The table lists distance to the site's neighbours and change in volume per atom for 7 point defects in crystals that contain silicon, calculated with PBE in the unnamed code.

```
crystal    crystal structure                      defect  mean distance to neighbours (Å)  change in volume (%)
SiC                      R3m   B-doped, cell of 40 atoms                             1.77                  -1.6
SrAl2GaSi              P-3m1  In-doped, cell of 40 atoms                             2.81                   1.1
Si5Ge4Sn                Imm2  Sb-doped, cell of 50 atoms                             2.66                   1.0
ZrSi2                   Cmcm                    12.5% Ge                             2.74                   1.2
WSiGe                     Cm  Ga-doped, cell of 45 atoms                             2.70                  -0.1
TiTaSi4                 C2/m  Ni-doped, cell of 36 atoms                             2.58                  -1.1
HfTiSi2               Pmc2_1  Ag-doped, cell of 32 atoms                             2.78                   1.0
```

The largest change in volume per atom in the table belongs to ZrSi2 with 12.5% Ge (1.2 %), the smallest to B-doped SiC (-1.6 %). Crystals with a larger distance to the site's neighbours tend to have a larger change in volume per atom as well, though not in every case. The comparison of In-doped SrAl2GaSi with ZrSi2 with 12.5% Ge runs against the tendency: the distance to the site's neighbours of In-doped SrAl2GaSi is larger (2.81 Å against 2.74 Å), whereas its change in volume per atom is smaller (1.1 % against 1.2 %). Although the distance to the site's neighbours of ZrSi2 with 12.5% Ge (2.74 Å) is close to that of Ga-doped WSiGe (2.70 Å), the two differ noticeably in change in volume per atom, with 1.2 % against -0.1 %.